## Elastic constant C13, minimum optical phonon frequency and bulk modulus across crystals of space group I4/mmm

For 11 crystals of space group I4/mmm, PBEsol calculations in the unnamed code yield the elastic constant C13, minimum optical phonon frequency and bulk modulus shown in the table.

| crystal | C13 (GPa) | min. optical phonon at Γ (cm⁻¹) | bulk modulus (GPa) |
|---|---|---|---|
| TaNbGe | 125.73 | 92.47 | 188.1 |
| MnCo5Pd2 | 158.87 | 66.40 | 201.1 |
| FeCo8 | 196.80 | 172.45 | 238.8 |
| V7Co | 146.03 | 162.84 | 211.1 |
| HfTaGe | 98.11 | 91.09 | 168.7 |
| ThAl8Fe4 | 56.81 | 107.00 | 136.8 |
| AlCu8 | 140.99 | 143.55 | 160.9 |
| MnCo5Ni2 | 166.44 | 125.71 | 213.3 |
| Y3InN4 | 101.39 | 118.97 | 167.9 |
| Nb2W2C3 | 130.07 | 106.53 | 305.9 |
| ThRu2Sn2 | 105.48 | 36.88 | 140.9 |

Crystals with a higher bulk modulus mostly have a higher elastic constant C13 as well. The trend fails for Nb2W2C3 against MnCo5Pd2: Nb2W2C3 leads in bulk modulus (305.9 GPa against 201.1 GPa), but its elastic constant C13 is lower (130.07 GPa against 158.87 GPa). FeCo8 tops the table in elastic constant C13 with 196.80 GPa. ThAl8Fe4 sits at the bottom with 56.81 GPa. Averaged over the 4 crystals that contain cobalt, the elastic constant C13 is 167.03 GPa. The other crystals average 108.37 GPa.